Change in volume per atom, density of states near the Fermi level and distance to the site's neighbours for point defects in crystals that contain boron

17 point defects in crystals that contain boron are listed below with their change in volume per atom, density of states near the Fermi level and distance to the site's neighbours. All values were calculated with PBEsol in VASP.

```
crystal,crystal structure,defect,change in volume (%),DOS within 0.4 eV of the Fermi level (states/eV per atom),mean distance to neighbours (Å)
RuB2,Pmmn,"Ni-doped, cell of 24 atoms",-1.198,0.305,2.1274
InBSbN,P3m1,"Si-doped, −1.2% biaxial strain in the (0001) plane, cell of 36 atoms",-0.680,0.137,2.0688
MoB2,R-3m,12.5% Re,-0.367,0.271,2.3273
YRu3B2,P6/mmm,25% Lu,-0.345,0.657,3.1029
ScRh3B,Pm-3m,12.5% C,-0.244,0.502,2.0084
W2B,I4/mcm,"Ti-doped, cell of 24 atoms",-0.210,0.521,2.7483
LaB6,Pm-3m,"Ca-doped, cell of 28 atoms",-0.120,0.117,3.0358
AlMoB,Cmcm,"Ga-doped, cell of 30 atoms",-0.056,0.225,2.3350
MoB,Cmcm,"W-doped, cell of 28 atoms",0.068,0.429,2.3452
FeCo2B,Pnma,12.5% Mn,0.330,0.943,2.1184
HfB2,P6/mmm,"Zr-doped, cell of 24 atoms",0.469,0.098,2.5082
HfTiB4,P6/mmm,"Nb-doped, cell of 24 atoms",0.968,0.157,2.4003
WB2,P6_3/mmc,"S-doped, cell of 24 atoms",2.166,0.238,1.9807
Cr2AlB2,Cmmm,25% V,2.199,0.669,2.1826
Mn2AlB2,Cmmm,10% Mo,2.956,0.595,2.2200
ReB2,P6_3/mmc,"Ga-doped, cell of 24 atoms",4.301,0.216,2.0173
LiB3C3,Amm2,"Cl-doped, cell of 28 atoms",5.408,0.252,2.0070
```

No trend links the distance to the site's neighbours to the density of states near the Fermi level among the listed crystals. Zr-doped HfB2 sits at the bottom in density of states near the Fermi level with 0.098 states/eV per atom. FeCo2B with 12.5% Mn sits at the top with 0.943 states/eV per atom. Similar distance to the site's neighbours, different density of states near the Fermi level: Ni-doped RuB2 with 2.1274 Å and 0.305 states/eV per atom, FeCo2B with 12.5% Mn with 2.1184 Å and 0.943 states/eV per atom.